Calculations with revPBE in VASP gave the electron affinity, ionisation energy and band gap of 7 films that contain oxygen, which are collected in the table. Structural relaxation had been carried out earlier with PBEsol, not with the method of these calculations.

```
crystal	crystal structure	film	electron affinity (eV)	ionisation energy (eV)	band gap (eV)
HfSiO4(010)	Cmmm	9.8 Å	5.543	6.7	1.11
GaInO3(0001)	R-3	18.8 Å	4.186	6.0	1.81
TiO2(001)	Pbcn	9.8 Å	4.245	6.8	2.60
HfSnO4(010)	P2_1/m	6.9 Å	3.765	6.6	2.87
YAlO3(100)	Pnma	5.3 Å	2.286	5.6	3.31
LaTaO4(001)	P2_1/c	11.5 Å	1.567	5.5	3.93
CaLi2SiO4(100)	I-42m	12.6 Å	2.647	6.7	4.08
```

The data indicate that a smaller band gap is usually found alongside a larger electron affinity. One departure from this concerns TiO2(001) and GaInO3(0001). Although the electron affinity of TiO2(001) is larger, at 4.245 eV against 4.186 eV, its band gap is larger, at 2.60 eV against 1.81 eV. The largest electron affinity in the table is that of HfSiO4(010), at 5.543 eV, and the smallest is that of LaTaO4(001), at 1.567 eV.